# Electron affinity, ionisation energy and minimum direct gap across films with (100) faces that contain oxygen

I ran 6 films with (100) faces that contain oxygen through VASP at the RPBE level. The table gives their electron affinity, ionisation energy and minimum direct gap. The structures were relaxed with PBE before these calculations.

```
crystal       crystal structure    film  electron affinity (eV)  ionisation energy (eV)  minimum direct gap (eV)
SnO2(100)              P4_2/nmc  14.4 Å                   6.107                     6.5                      0.6
SiGeO4(100)                  C2   4.2 Å                   3.840                     8.0                      4.4
CuBiSeO(100)             P4/nmm   4.0 Å                   3.315                     3.8                      0.5
Al2O3(100)                 C2/m   5.8 Å                   2.631                     6.8                      4.2
LaCuSO(100)              P4/nmm   6.0 Å                   2.586                     3.5                      1.4
HfO2(100)              P4_2/nmc   3.6 Å                   2.103                     6.0                      3.9
```

The minimum direct gap ranges from 0.5 eV for CuBiSeO(100) to 4.4 eV for SiGeO4(100). There is a rough trend. A higher ionisation energy mostly comes with a larger minimum direct gap. It doesn't hold for every pair. SnO2(100) has an ionisation energy of 6.5 eV and LaCuSO(100) one of 3.5 eV. Still, the minimum direct gap of SnO2(100) (0.6 eV) is smaller than that of LaCuSO(100) (1.4 eV).